## Volume per atom, minimum optical phonon frequency and minimum direct gap of crystals of two elements

For 6 crystals of two elements, we calculated the volume per atom, minimum optical phonon frequency and minimum direct gap with r2SCAN+rVV10, running the unnamed code. Here is what came out. Unlike the other columns, the mean atomic mass comes straight from the formula rather than from the calculations.

```
crystal	mean atomic mass (u)	volume per atom (Å³)	min. optical phonon at Γ (cm⁻¹)	minimum direct gap (eV)
BN (P-6m2)	12.4	8.8	54.71	5.1
BN (P6_3/mmc)	12.4	8.8	52.97	5.2
PtS2 (P6_3mc)	86.4	19.3	27.88	1.3
SnS2 (P6_3mc)	60.9	23.1	26.59	1.9
ZrS2 (P6_3mc)	51.8	23.1	23.69	1.8
GeSe (Pnma)	75.8	23.8	33.43	1.0
```

Where the mean atomic mass is higher, the minimum direct gap is usually smaller. The trend does not hold for PtS2 compared with GeSe. With 86.4 u against 75.8 u, PtS2 has the higher mean atomic mass, but its minimum direct gap of 1.3 eV is larger than that of GeSe, which is 1.0 eV. The minimum direct gap is largest for BN (P6_3/mmc) and smallest for GeSe, with values of 5.2 eV and 1.0 eV. If we take only the 3 crystals that contain sulfur, their mean minimum direct gap is 1.7 eV, while the rest of the table averages 3.8 eV.